# Table of bulk modulus, formation energy and maximum zone-centre phonon frequency without LO shift for crystals of space group Pm-3m

The table holds 10 crystals of space group Pm-3m with their bulk modulus, formation energy and maximum zone-centre phonon frequency without LO shift, all calculated with PBEsol using the unnamed plane-wave code.

```
crystal	bulk modulus (GPa)	formation energy (eV/atom)	max. phonon at Γ, no LO shift (cm⁻¹)
In4Se3S	60.3	-0.430	155.2
NbSi3N4	206.1	-0.005	541.2
ZrV3C4	285.3	-0.450	803.5
Ta3NbC4	339.1	-0.665	616.8
Ba3GaO	36.9	-1.196	164.4
TaNb3C4	327.1	-0.641	602.0
Sc3NbN4	248.3	-1.926	536.6
Mg3GaN	77.0	-0.412	498.5
Lu4As3P	89.7	-1.500	255.2
CoPd3Si8	152.9	-0.371	395.9
```

The bulk modulus runs from 36.9 GPa for Ba3GaO up to 339.1 GPa for Ta3NbC4. I see a tendency for the bulk modulus to be higher where the maximum zone-centre phonon frequency without LO shift is higher. One exception is NbSi3N4: its maximum zone-centre phonon frequency without LO shift is higher than that of Sc3NbN4 (541.2 cm⁻¹ against 536.6 cm⁻¹), yet its bulk modulus is lower (206.1 GPa against 248.3 GPa). I split the table: the 3 crystals that contain carbon average 317.2 GPa in bulk modulus, the remaining ones 124.5 GPa.